The following table gives the calculated density of states near the Fermi level, maximum shift of a host atom, defect formation energy and outward shift of the neighbours for each of 18 sulfur vacancies. All values were obtained with rev-vdW-DF2 in VASP 6.6.1.

| crystal | crystal structure | defect | DOS within 0.4 eV of the Fermi level (states/eV per atom) | max. shift of a host atom (Å) | defect formation energy (eV) | mean outward shift of neighbours (Å) |
|---|---|---|---|---|---|---|
| NbW3SeS7 | P3m1 | S vacancy (site 3 of 7), cell of 35 atoms | 0.24 | 0.04 | 3.571 | 0.0 |
| VWS4 | P-6m2 | S vacancy (next to 3 W), cell of 23 atoms | 0.38 | 0.05 | 3.391 | 0.0 |
| Hf2Te2SeS | P3m1 | S vacancy, cell of 23 atoms | 0.37 | 0.05 | 4.588 | 0.1 |
| TiMoS4 | P-6m2 | S vacancy (next to 3 Mo), cell of 23 atoms | 0.33 | 0.08 | 3.459 | 0.0 |
| Ti2SeSO | P-6m2 | S vacancy (6-fold site), cell of 29 atoms | 0.73 | 0.09 | 4.517 | 0.1 |
| NbMo3Se4S4 | Pm | S vacancy (site 1 of 4), cell of 23 atoms | 0.20 | 0.09 | 3.003 | -0.1 |
| NbW2SnS8 | P-6m2 | S vacancy (site 1 of 4), cell of 35 atoms | 0.31 | 0.10 | 3.885 | 0.0 |
| Mo3SnS8 | P-6m2 | S vacancy (site 1 of 4), cell of 35 atoms | 0.18 | 0.12 | 3.479 | 0.0 |
| Pt2TeSeS2 | P3m1 | S vacancy (site 2 of 2), cell of 23 atoms | 0.32 | 0.14 | 1.891 | 0.0 |
| ReMo3S8 | Pmm2 | S vacancy (site 4 of 4), cell of 23 atoms | 0.24 | 0.16 | 1.949 | 0.1 |
| Pt3Se4S2 | P3m1 | S vacancy (site 1 of 2), cell of 35 atoms | 0.27 | 0.21 | 1.874 | 0.1 |
| Ta2PdS6 | C2/m | S vacancy (site 1 of 3), cell of 26 atoms | 0.25 | 0.27 | 2.080 | 0.1 |
| TaMoS4 | P-6m2 | S vacancy (next to 3 Ta), cell of 23 atoms | 0.25 | 0.32 | 3.056 | 0.2 |
| HfTiSe2S2 | Pm | S vacancy (next to 1 Hf and 2 Ti), cell of 23 atoms | 0.43 | 0.39 | 2.587 | 0.4 |
| TaMoSe2S2 | P-6m2 | S vacancy, cell of 23 atoms | 0.25 | 0.40 | 3.098 | 0.2 |
| Ti2SnS6 | P-31m | S vacancy, cell of 26 atoms | 0.17 | 0.44 | 0.872 | 0.2 |
| VMoS4 | P-6m2 | S vacancy (next to 3 V), cell of 23 atoms | 0.25 | 0.55 | 1.873 | 0.2 |
| TiWSe2S2 | P-6m2 | S vacancy, cell of 23 atoms | 0.31 | 0.85 | 1.529 | 0.3 |

In most cases, the crystals whose outward shift of the neighbours is larger are also those whose maximum shift of a host atom is larger. Consider, as a counterexample, the S vacancy in Hf2Te2SeS and the S vacancy in Mo3SnS8. The outward shift of the neighbours is 0.1 Å for the S vacancy in Hf2Te2SeS and 0.0 Å for the S vacancy in Mo3SnS8, whereas the maximum shift of a host atom is 0.05 Å and 0.12 Å, so the maximum shift of a host atom of the S vacancy in Hf2Te2SeS is smaller despite its larger outward shift of the neighbours. The S vacancy in NbW3SeS7 and the S vacancy in NbMo3Se4S4 provide another counterexample. With 0.0 Å against -0.1 Å, the S vacancy in NbW3SeS7 has the larger outward shift of the neighbours of the two, but its maximum shift of a host atom, 0.04 Å, is smaller than the value of 0.09 Å for the S vacancy in NbMo3Se4S4. The maximum shift of a host atom ranges from 0.04 Å for the S vacancy in NbW3SeS7 to 0.85 Å for the S vacancy in TiWSe2S2.

The energies quoted are those of neutral defects, for atoms exchanged with the pure elements.